# Results for films with (100) faces: mean nearest-neighbour distance and surface energy

Listed here are mean nearest-neighbour distance and surface energy for 8 films with (100) faces. The values were obtained from calculations with SevenNet-0 in SevenNet.

\begin{tabular}{lrrrr}
\hline
crystal & crystal structure & film & mean nearest-neighbour distance (Å) & surface energy (J/m²) \\
\hline
SiGeO4(100) & C2/m & 4.4 Å & 1.7317 & 1.6 \\
HfO2(100) & P4\_2/nmc & 7.1 Å & 2.0273 & 1.0 \\
Fe2B(100) & I4/mcm & 7.5 Å & 2.1156 & 3.1 \\
Al4CuRu(100) & P4/nmm & 10.3 Å & 2.4666 & 1.1 \\
PdSe2(100) & Pa-3 & 6.3 Å & 2.4815 & 0.0 \\
Nb2Ni(100) & I4/mcm & 9.2 Å & 2.5360 & 2.3 \\
Al5GaAs6(100) & C2/m & 13.4 Å & 2.5410 & 0.2 \\
Ti2Si3Ge(100) & C2 & 6.4 Å & 2.5814 & 1.3 \\
\hline
\end{tabular}

No consistent tendency links the surface energy to the mean nearest-neighbour distance among the listed crystals. Although the mean nearest-neighbour distance is almost equal for Nb2Ni(100) (2.5360 Å) and Al5GaAs6(100) (2.5410 Å), the surface energy differs clearly, at 2.3 J/m² against 0.2 J/m².